# Band gaps of crystals that contain silicon

In this experiment 9 crystals that contain silicon were calculated with AM05 in VASP, and their band gaps are set out below. Before these calculations, all structures were relaxed with LDA. Mean atomic masses were obtained from the formulae rather than computed.

\begin{tabular}{lrr}
\hline
crystal & mean atomic mass (u) & band gap (eV) \\
\hline
NiPt2IrSi2 (R-3m) & 116.21 & 0.00 \\
HfTaSi4 (Pmma) & 78.63 & 0.00 \\
Co7Si2Ge2 (P3m1) & 55.81 & 0.00 \\
TiSiGe (Fdd2) & 49.53 & 0.00 \\
Si2Ge3SnN8 (Pm) & 36.06 & 2.49 \\
ZrSiGe2O8 (Imm2) & 32.71 & 2.46 \\
ZrSiGe2O8 (Cmm2) & 32.71 & 2.53 \\
ZrSiGe2O8 (Cmmm) & 32.71 & 2.41 \\
ZrSiO4 (P-4m2) & 30.55 & 2.18 \\
\hline
\end{tabular}

Averaged over the 4 crystals that contain zirconium, the band gap is 2.40 eV, against 0.50 eV for the others. On the whole, the mean atomic mass is lower where the band gap is larger. Si2Ge3SnN8 and ZrSiO4 do not fit the pattern. With 2.49 eV, Si2Ge3SnN8 has a larger band gap than ZrSiO4 with 2.18 eV, yet the mean atomic mass of Si2Ge3SnN8 (36.06 u) is higher than that of ZrSiO4 (30.55 u).